Results for indium-doped crystals: maximum atomic spin moment and maximum gap near the Fermi level

This table contains 7 indium-doped crystals. Their maximum atomic spin moment and maximum gap near the Fermi level were not taken from experiment but calculated with HSE06 in VASP. Prior to these calculations, all structures were relaxed with r2SCAN.

| crystal | crystal structure | defect | max. spin moment of an atom (μB) | max. gap near the Fermi level (eV) |
|---|---|---|---|---|
| MgMoO4 | P2/c | In-doped, cell of 24 atoms | 0.72 | 2.58 |
| MgTiO3 | R3c | In-doped, cell of 40 atoms | 0.17 | 4.36 |
| TiZnO3 | R3c | In-doped, cell of 40 atoms | 0.18 | 4.05 |
| ZrHf3O8 | P-42m | In-doped, cell of 48 atoms | 0.04 | 5.78 |
| Sr4SnO6 | R-3c | In-doped, cell of 44 atoms | 0.14 | 4.06 |
| Mg2SiGeO6 | R3 | In-doped, cell of 40 atoms | 0.10 | 5.39 |
| PbO2 | Pbcn | In-doped, cell of 24 atoms | 0.44 | 0.48 |

Crystals with a larger maximum gap near the Fermi level tend to have a smaller maximum atomic spin moment. An exception to this tendency is In-doped MgMoO4: its maximum gap near the Fermi level is larger than that of In-doped PbO2 (2.58 eV against 0.48 eV), yet its maximum atomic spin moment is larger (0.72 μB against 0.44 μB).